## Density of states near the Fermi level and work function for a set of films with (110) faces

The table lists density of states near the Fermi level and work function for 13 films with (110) faces, calculated with PBE in VASP.

| crystal | crystal structure | film | DOS within 0.2 eV of the Fermi level (states/eV per atom) | work function (eV) |
|---|---|---|---|---|
| HfTiSi2Ge2(110) | F222 | 6.6 Å | 0.475 | 4.572 |
| TaNbGa6(110) | Cmme | 9.2 Å | 0.613 | 4.260 |
| GaSb(110) | P4/mmm | 8.7 Å | 0.422 | 4.413 |
| Mg2ZnPd(110) | Heusler | 9.1 Å | 0.502 | 3.845 |
| LiAl2Ni(110) | Heusler | 4.2 Å | 0.375 | 3.795 |
| ScAg2(110) | I4/mmm | 5.0 Å | 0.945 | 3.795 |
| GePb(110) | zinc blende | 18.2 Å | 0.243 | 4.274 |
| Mo6C5(110) | C2/m | 8.9 Å | 0.477 | 4.031 |
| Co2Pd(110) | I4/mmm | 5.6 Å | 1.135 | 4.768 |
| ZrN(110) | rock salt | 9.8 Å | 0.373 | 2.763 |
| Sc2Ta2GaAs(110) | F222 | 11.4 Å | 0.610 | 3.618 |
| InP(110) | – | 10 Å, In at the surface | 0.515 | 4.621 |
| TiAl(110) | – | 10 Å, Al at the surface | 0.913 | 4.030 |

The largest work function in the table belongs to Co2Pd(110) (4.768 eV), the smallest to ZrN(110) (2.763 eV). In this table, density of states near the Fermi level and work function appear unrelated. Similar density of states near the Fermi level does not imply similar work function: LiAl2Ni(110) (0.375 states/eV per atom, 3.795 eV) and ZrN(110) (0.373 states/eV per atom, 2.763 eV) are an example.